The table below gives the volume per atom and minimum optical phonon frequency of 10 crystals of two elements, calculated with PBE in Quantum ESPRESSO.

| crystal | volume per atom (Å³) | min. optical phonon at Γ (cm⁻¹) |
|---|---|---|
| RbO (Immm) | 23.24 | 84 |
| ScN (P6_3/mmc) | 13.51 | 225 |
| Nb3Sb (Pm-3n) | 18.53 | 104 |
| NaS (P6_3/mmc) | 22.79 | 60 |
| Zn3Mo (Cu3Au type) | 14.35 | 160 |
| AlCl3 (P321) | 22.22 | 42 |
| SiGe (Pmma) | 21.92 | 99 |
| BaB6 (Pm-3m) | 11.13 | 184 |
| Au2Se3 (Fdd2) | 24.43 | 49 |
| CdSe (wurtzite) | 29.87 | 34 |

- The largest volume per atom in the table belongs to CdSe (29.87 Å³). The smallest volume per atom belongs to BaB6 (11.13 Å³).
- On balance, a higher minimum optical phonon frequency goes with a smaller volume per atom in this set.
- An exception is RbO compared with AlCl3: although the minimum optical phonon frequency of RbO is higher (84 cm⁻¹ against 42 cm⁻¹), its volume per atom is larger (23.24 Å³ against 22.22 Å³).

With PBE, calculated volumes are generally slightly too large, and densities correspondingly slightly too low.